Band gap and effective hole mass of crystals that contain antimony: calculated values

The table lists the calculated band gap and effective hole mass of 6 crystals that contain antimony, obtained at the PBEsol+D3(BJ) level with GPAW 26.7.0. Before these calculations, the crystal structures had been relaxed with PBE+D3(BJ). Unlike the other columns, the mean atomic mass required no calculation beyond the formula.

```
crystal,structure,band gap (eV),hole mass (mₑ),mean atomic mass (u)
SbAsI6,R3,1.83,0.93,119.8
Bi2Sb2Te2Se3S,R3m,0.43,0.13,118.6
Sb2Se3,Pnma,0.72,0.40,96.1
In3SbSe4S2,Cm,0.38,0.52,84.6
CuSbBr2F2,Pmn2_1,0.86,2.02,63.9
Sb3AsO6,P2_1,2.87,1.39,53.6
```

Broadly, the crystals with the larger band gaps were also those with the larger effective hole masses. Not every pair followed this tendency. SbAsI6 had the larger band gap (1.83 eV against 0.86 eV for CuSbBr2F2), yet its effective hole mass was smaller: 0.93 mₑ against 2.02 mₑ. Averaged over the 3 crystals that contain selenium, the effective hole mass came to 0.35 mₑ. For the others it was 1.45 mₑ.

It should be kept in mind that such calculations could not settle whether all of these crystals were makeable, as some existed only on paper.